Computed surface energy and mean nearest-neighbour distance of films that contain aluminium

For 20 films that contain aluminium I computed surface energy and mean nearest-neighbour distance at the EAM level in LAMMPS. The table gives the values.

```json
[
  {"crystal": "AlCo(110)", "crystal structure": "CsCl type", "film": "12.1 Å", "surface energy (J/m²)": 2.838, "mean nearest-neighbour distance (Å)": 2.40},
  {"crystal": "Al2Co(10-10)", "crystal structure": "P-3m1", "film": "4.8 Å", "surface energy (J/m²)": 2.052, "mean nearest-neighbour distance (Å)": 2.49},
  {"crystal": "Al2Cu2Pt(001)", "crystal structure": "C2/m", "film": "13.4 Å", "surface energy (J/m²)": 1.697, "mean nearest-neighbour distance (Å)": 2.59},
  {"crystal": "TiAl2CoPt2(010)", "crystal structure": "Amm2", "film": "7.8 Å", "surface energy (J/m²)": 1.672, "mean nearest-neighbour distance (Å)": 2.65},
  {"crystal": "AlFeCo2(110)", "crystal structure": "P4/mmm", "film": "8.1 Å", "surface energy (J/m²)": 1.659, "mean nearest-neighbour distance (Å)": 2.46},
  {"crystal": "Al4Ni3(001)", "crystal structure": "C2/m", "film": "9.1 Å", "surface energy (J/m²)": 1.644, "mean nearest-neighbour distance (Å)": 2.39},
  {"crystal": "Al2Cu3(001)", "crystal structure": "C2/m", "film": "8.6 Å", "surface energy (J/m²)": 1.558, "mean nearest-neighbour distance (Å)": 2.51},
  {"crystal": "AlFe3(110)", "crystal structure": "Fm-3m", "film": "6.1 Å", "surface energy (J/m²)": 1.481, "mean nearest-neighbour distance (Å)": 2.51},
  {"crystal": "Al2Ni(010)", "crystal structure": "P2_1/m", "film": "5.6 Å", "surface energy (J/m²)": 1.425, "mean nearest-neighbour distance (Å)": 2.47},
  {"crystal": "TaAl(10-10)", "crystal structure": "R-3m", "film": "6.8 Å", "surface energy (J/m²)": 1.422, "mean nearest-neighbour distance (Å)": 2.78},
  {"crystal": "AlCu(10-10)", "crystal structure": "R-3m", "film": "6.3 Å", "surface energy (J/m²)": 1.395, "mean nearest-neighbour distance (Å)": 2.52},
  {"crystal": "TiAlCu2(110)", "crystal structure": "P4mm", "film": "6.2 Å", "surface energy (J/m²)": 1.353, "mean nearest-neighbour distance (Å)": 2.58},
  {"crystal": "Al2NiAg(010)", "crystal structure": "C2/m", "film": "7.1 Å", "surface energy (J/m²)": 1.274, "mean nearest-neighbour distance (Å)": 2.65},
  {"crystal": "TiAl(110)", "crystal structure": "P4/mmm", "film": "14.0 Å", "surface energy (J/m²)": 1.177, "mean nearest-neighbour distance (Å)": 2.81},
  {"crystal": "AlAg(10-10)", "crystal structure": "R-3m", "film": "5.1 Å", "surface energy (J/m²)": 1.090, "mean nearest-neighbour distance (Å)": 2.74},
  {"crystal": "TiAl2(001)", "crystal structure": "I4_1/amd", "film": "18.1 Å", "surface energy (J/m²)": 1.088, "mean nearest-neighbour distance (Å)": 2.82},
  {"crystal": "Al4Ag(10-11)", "crystal structure": "R-3m", "film": "5.0 Å", "surface energy (J/m²)": 1.066, "mean nearest-neighbour distance (Å)": 2.70},
  {"crystal": "Al2Pd(111)", "crystal structure": "antifluorite", "film": "13.7 Å", "surface energy (J/m²)": 0.901, "mean nearest-neighbour distance (Å)": 2.57},
  {"crystal": "Al3Pt2(0001)", "crystal structure": "P-3m1", "film": "5.2 Å", "surface energy (J/m²)": 0.869, "mean nearest-neighbour distance (Å)": 2.60},
  {"crystal": "MgAl2(100)", "crystal structure": "Cmcm", "film": "8.3 Å", "surface energy (J/m²)": 0.748, "mean nearest-neighbour distance (Å)": 2.87}
]
```

Sorting by surface energy shows a tendency: the crystals with a higher surface energy mostly have a smaller mean nearest-neighbour distance. TaAl(10-10) and Al2Pd(111) are an exception. TaAl(10-10) has the higher surface energy (1.422 J/m² against 0.901 J/m²). Yet its mean nearest-neighbour distance is larger, at 2.78 Å against 2.57 Å. Comparing Al2Cu2Pt(001) with Al2Ni(010) gives another exception. Al2Cu2Pt(001) has the higher surface energy, 1.697 J/m² compared with 1.425 J/m². Its mean nearest-neighbour distance, however, is larger, with 2.59 Å for Al2Cu2Pt(001) and 2.47 Å for Al2Ni(010). The largest value of mean nearest-neighbour distance in this set, 2.87 Å, is that of MgAl2(100). The smallest, 2.39 Å, is that of Al4Ni3(001).